Below are 10 crystals that contain tellurium. For each, the table gives effective hole mass, effective electron mass and minimum direct gap as calculated with r2SCAN in VASP 6.6.1. The calculations use structures relaxed beforehand with PBE+D3(BJ).

\begin{tabular}{lrrrr}
\hline
crystal & structure & hole mass (mₑ) & electron mass (mₑ) & minimum direct gap (eV) \\
\hline
BiTeF & P6\_3mc & 0.414 & 0.3 & 1.625 \\
MoTeSe & P6\_3mc & 0.993 & 0.5 & 1.402 \\
WMoTe2Se2 & P3m1 & 0.965 & 0.5 & 1.276 \\
GaInTeSe & R3m & 0.191 & 0.1 & 0.761 \\
In4Te2SeS & P3m1 & 0.172 & 0.1 & 0.607 \\
AlSbTeSe2 & R3m & 0.291 & 0.2 & 0.562 \\
BiSb3Te2Se4 & Pm & 0.119 & 0.1 & 0.459 \\
In6Te3Se2S & Cm & 0.129 & 0.1 & 0.412 \\
SbAsTe2S & R3m & 0.228 & 0.2 & 0.401 \\
Bi2TeSeS & R3m & 0.138 & 0.1 & 0.378 \\
\hline
\end{tabular}

Effective hole mass and minimum direct gap tend to rise together. Where the effective hole mass is larger, the minimum direct gap is mostly larger. AlSbTeSe2 goes against this: its effective hole mass is larger than that of GaInTeSe (0.291 mₑ against 0.191 mₑ), yet its minimum direct gap is smaller (0.562 eV against 0.761 eV). A further case runs against the trend. SbAsTe2S has a larger effective hole mass than In4Te2SeS (0.228 mₑ and 0.172 mₑ). Even so, the minimum direct gap of SbAsTe2S is smaller than that of In4Te2SeS (0.401 eV and 0.607 eV). BiTeF has the largest minimum direct gap in the table, 1.625 eV. Bi2TeSeS has the smallest minimum direct gap, 0.378 eV. Mean minimum direct gap: 0.450 eV for the 4 crystals that contain sulfur, 1.014 eV for the rest.